### Computed mean nearest-neighbour distance, density and density of states near the Fermi level for crystals that contain arsenic

Using SIESTA with PBEsol, we computed the mean nearest-neighbour distance, density and density of states near the Fermi level of 8 crystals that contain arsenic, and the table reports the results.

```
crystal    structure  mean nearest-neighbour distance (Å)  density (g/cm³)  DOS within 0.2 eV of the Fermi level (states/eV per atom)
Ca3NbAs2C      P-6m2                                 2.62             3.98                                                        0.6
B4As3N           R3m                                 1.89             4.90                                                        0.0
Au3AsSe4       I-42m                                 2.56             7.75                                                        0.5
LiCu4As2P     P4/mmm                                 2.37             4.84                                                        0.5
Cu3AsSe3S        R3m                                 2.32             5.31                                                        0.5
La2As         I4/mmm                                 3.15             6.91                                                        1.3
Mg2Cu2AsP      P-6m2                                 2.50             4.80                                                        0.1
CoNiAs2        P-3m1                                 2.40             8.07                                                        0.7
```

Of all entries, La2As shows the largest mean nearest-neighbour distance and B4As3N the smallest, at 3.15 Å and 1.89 Å respectively. As a rule, though not without exceptions, the crystals with the larger mean nearest-neighbour distances also show the higher densities of states near the Fermi level. An example that departs from the trend is Au3AsSe4. Its mean nearest-neighbour distance of 2.56 Å lies above the 2.40 Å of CoNiAs2, yet its density of states near the Fermi level is lower: 0.5 states/eV per atom against 0.7 states/eV per atom.